Table of defect formation energy, outward shift of the neighbours and maximum shift of a host atom: silicon vacancies

Listed below are 16 silicon vacancies with their defect formation energy, outward shift of the neighbours and maximum shift of a host atom. All values were calculated with PBEsol, using GPAW 26.7.0.

| crystal | crystal structure | defect | defect formation energy (eV) | mean outward shift of neighbours (Å) | max. shift of a host atom (Å) |
|---|---|---|---|---|---|
| Si3Sn | R3m | Si vacancy (next to 3 Si and 1 Sn), cell of 27 atoms | 1.596 | −0.46 | 2.1 |
| Si3Ge2Sn | Imm2 | Si vacancy (site 3 of 3), cell of 29 atoms | 1.042 | −0.47 | 1.8 |
| Si8Ge7C | C2 | Si vacancy (site 3 of 4), cell of 31 atoms | 2.560 | 0.47 | 0.6 |
| Si2GeSnC2 | I-4m2 | Si vacancy, cell of 29 atoms | 0.436 | 0.32 | 0.5 |
| Si2GeSn | Pmm2 | Si vacancy (next to 2 Ge and 2 Si), +1.5% biaxial strain in the (001) plane, cell of 31 atoms | 2.641 | −0.35 | 0.5 |
| Si5Ge3 | Cmm2 | Si vacancy (site 3 of 3), cell of 31 atoms | 3.013 | −0.31 | 0.5 |
| Si5Sn3 | Cmm2 | Si vacancy (site 3 of 3), cell of 31 atoms | 1.530 | −0.26 | 0.5 |
| SiGe | P3m1 | Si vacancy (site 1 of 3), +1.5% biaxial strain in the (0001) plane, cell of 23 atoms | 2.410 | −0.14 | 0.4 |
| Si5Ge7 | R3 | Si vacancy (site 3 of 5), cell of 23 atoms | 2.603 | −0.37 | 0.4 |
| Si5Ge6Sn | Pmm2 | Si vacancy (site 3 of 3), cell of 23 atoms | 2.488 | −0.21 | 0.4 |
| Si | P6_3/mmc | Si vacancy, cell of 35 atoms | 3.349 | −0.22 | 0.3 |
| SiC | P3m1 | Si vacancy (site 1 of 5), cell of 39 atoms | 7.240 | 0.26 | 0.3 |
| Si7Ge5 | Cm | Si vacancy (site 5 of 7), cell of 35 atoms | 2.946 | −0.26 | 0.3 |
| Si3GeSnC3 | P3m1 | Si vacancy (site 3 of 3), cell of 31 atoms | 4.011 | 0.24 | 0.3 |
| Si2GeN4 | Cc | Si vacancy (site 1 of 2), cell of 27 atoms | 10.663 | 0.08 | 0.2 |
| SiGe7 | Pmm2 | Si vacancy, +3% biaxial strain in the (100) plane, cell of 31 atoms | 2.738 | −0.15 | 0.2 |

The defect formation energy ranges from 0.436 eV for the Si vacancy in Si2GeSnC2 to 10.663 eV for the Si vacancy in Si2GeN4. Broadly, as the defect formation energy rises here, the maximum shift of a host atom falls. The Si vacancy in Si2GeSn goes against this. Its defect formation energy is higher than that of the Si vacancy in SiGe (2.641 eV against 2.410 eV), yet its maximum shift of a host atom is larger (0.5 Å against 0.4 Å). The 7 crystals that contain tin have a mean defect formation energy of 1.963 eV. The others average 4.169 eV. The defects are neutral. Their energies are for atoms exchanged with the pure elements.